The maximum shift of a host atom, defect formation energy and gap between filled and empty levels of 9 point defects in crystals that contain zinc are listed in the table below. All values were calculated at the r2SCAN level with the unnamed plane-wave code.

| crystal | crystal structure | defect | max. shift of a host atom (Å) | defect formation energy (eV) | gap between filled and empty levels (eV) |
|---|---|---|---|---|---|
| Zn2SeS | R3m | S vacancy, cell of 27 atoms | 0.695 | 4.1 | 2.096 |
| TiZnO3 | R-3 | O vacancy, cell of 39 atoms | 0.621 | 5.4 | 1.512 |
| Mg2Zn4Te5Se | P3m1 | Zn-on-Mg antisite (site 1 of 2), cell of 36 atoms | 0.172 | 0.9 | 1.305 |
| Zn3Hg2S5 | R3m | S vacancy (site 2 of 5), cell of 29 atoms | 0.604 | 4.1 | 0.897 |
| ZnO | P4_2/mnm | Zn interstitial, +3% biaxial strain in the (001) plane, cell of 33 atoms | 1.489 | 5.7 | 0.463 |
| ZnCd2Hg3Te3S3 | Cm | Te-on-Hg antisite (site 2 of 2), cell of 36 atoms | 0.236 | 1.9 | 0.120 |
| ZnCdSn2As4 | I-4 | Sn-on-As antisite, cell of 40 atoms | 0.238 | 1.3 | 0.000 |
| ZnCdTeSe | Cm | Cd-on-Te antisite (site 2 of 3), cell of 24 atoms | 0.826 | 3.0 | 0.000 |
| ZnCd3Se4 | P-43m | H interstitial, cell of 33 atoms | 0.643 | 2.1 | 0.000 |

A tendency for the maximum shift of a host atom to be larger in crystals whose defect formation energy is higher can be seen in the table. An exception is found for the O vacancy in TiZnO3 and the Cd-on-Te antisite in ZnCdTeSe. The defect formation energy of the O vacancy in TiZnO3 is higher (5.4 eV against 3.0 eV), yet its maximum shift of a host atom is smaller (0.621 Å against 0.826 Å). The largest maximum shift of a host atom in the table is found for the Zn interstitial in ZnO (1.489 Å), and the smallest for the Zn-on-Mg antisite in Mg2Zn4Te5Se (0.172 Å). Neutral defects are assumed throughout, and the pure elements serve as the reservoir with which atoms are exchanged.